The band gap and ionisation energy of 9 films that contain arsenic appear in the table that follows. They come from calculations with HSE06@PBE, carried out in GPAW 26.7.0. It should be borne in mind that the atomic positions and cell shapes come from a prior relaxation with PBE.

| crystal | crystal structure | film | band gap (eV) | ionisation energy (eV) |
|---|---|---|---|---|
| AlGa2As2P(010) | Imm2 | 4.0 Å | 2.5 | 5.8 |
| Ga2AsP(100) | Pmn2_1 | 7.9 Å | 2.2 | 5.7 |
| Al2AsP(11-20) | R3m | 7.9 Å | 2.0 | 6.0 |
| AlGaInAs3(11-20) | P3m1 | 8.3 Å | 1.8 | 5.5 |
| AlGa3AsP3(010) | Cm | 5.9 Å | 1.1 | 5.8 |
| YZnAsO(100) | P4/nmm | 5.9 Å | 1.0 | 3.9 |
| AlGa2SbAs2(010) | Cm | 6.3 Å | 0.8 | 5.3 |
| In2SbAs(10-10) | – | 8 Å, Sb at the surface | 0.7 | 4.5 |
| Al2SbAs(11-20) | R3m | 6.3 Å | 0.7 | 5.4 |

Crystals with a higher ionisation energy tend, on the whole, to have a larger band gap as well. Compare Al2SbAs(11-20) with YZnAsO(100). The ionisation energy of Al2SbAs(11-20) is higher (5.4 eV against 3.9 eV), while its band gap is smaller (0.7 eV against 1.0 eV).